## Table of calculated outward shift of the neighbours, density of states near the Fermi level and maximum shift of a host atom for point defects in crystals that contain oxygen

For 12 point defects in crystals that contain oxygen, the outward shift of the neighbours, density of states near the Fermi level and maximum shift of a host atom were calculated with PBE using the unnamed code. The results are collected in the following table.

| crystal | crystal structure | defect | mean outward shift of neighbours (Å) | DOS within 0.4 eV of the Fermi level (states/eV per atom) | max. shift of a host atom (Å) |
|---|---|---|---|---|---|
| CoO | R-3m | Co vacancy, cell of 27 atoms | 0.1 | 0.94 | 0.2 |
| TiIr2RuO8 | Pmmm | Ir vacancy (site 1 of 2), cell of 23 atoms | 0.1 | 0.55 | 0.2 |
| NiAgO2 | R-3m | Ag-on-Ni antisite, cell of 28 atoms | 0.2 | 0.50 | 0.2 |
| IrO2 | P4_2/mnm | O vacancy, cell of 23 atoms | -0.1 | 0.49 | 0.2 |
| Fe2TeO6 | P4_2/mnm | O vacancy (site 1 of 2), cell of 35 atoms | 0.1 | 0.49 | 0.2 |
| IrWO5 | Amm2 | W vacancy, cell of 27 atoms | 0.2 | 0.47 | 0.6 |
| TiVW2O8 | Immm | Ti-on-W antisite, cell of 36 atoms | 0.0 | 0.40 | 0.1 |
| BaSrNb2O6 | P4/mmm | O vacancy (4-fold site), cell of 29 atoms | 0.0 | 0.33 | 0.1 |
| IrWO4 | I4_1md | Ir vacancy, cell of 23 atoms | 0.1 | 0.27 | 0.2 |
| Ti2VWO8 | Cmm2 | Ti vacancy (site 1 of 2), cell of 23 atoms | 0.1 | 0.24 | 0.3 |
| Sr2CuO3 | Immm | Sr vacancy, cell of 29 atoms | 0.2 | 0.17 | 0.2 |
| Hf5N5O2 | C2/m | N vacancy (site 2 of 3), cell of 35 atoms | 0.1 | 0.14 | 0.1 |

No clear relation between the maximum shift of a host atom and the density of states near the Fermi level can be seen in this table. The density of states near the Fermi level ranges from 0.14 states/eV per atom for the N vacancy in Hf5N5O2 to 0.94 states/eV per atom for the Co vacancy in CoO.